### Band gaps of crystals of space group P4/nmm that contain oxygen

For 15 crystals of space group P4/nmm that contain oxygen, we calculate the band gaps with PBE+D3(BJ), running the calculations in CP2K 2026.2, and collect the results in the table below. One column, the mean atomic mass, stands apart: the formula determines it, not the calculations.

| crystal | band gap (eV) | mean atomic mass (u) |
|---|---|---|
| LiHO | 4.3 | 8.0 |
| MgZnSn2O4 | 1.4 | 48.9 |
| CuSnO2 | 0.0 | 53.6 |
| ZnCuSn2O4 | 0.0 | 53.8 |
| ZnSnO2 | 1.3 | 54.0 |
| ZnCdSn2O4 | 1.0 | 59.9 |
| LaCuSO | 1.8 | 62.6 |
| CdSnO2 | 1.0 | 65.8 |
| SnO | 0.0 | 67.4 |
| ZnHgSn2O4 | 0.0 | 70.9 |
| ZnPbO2 | 0.4 | 76.1 |
| As2Te2O | 0.0 | 84.2 |
| BiClO | 2.5 | 86.8 |
| LuBiS2O | 0.9 | 92.8 |
| Bi2S2O | 0.9 | 99.6 |

In these crystals, the band gap does not follow the mean atomic mass in any clear way.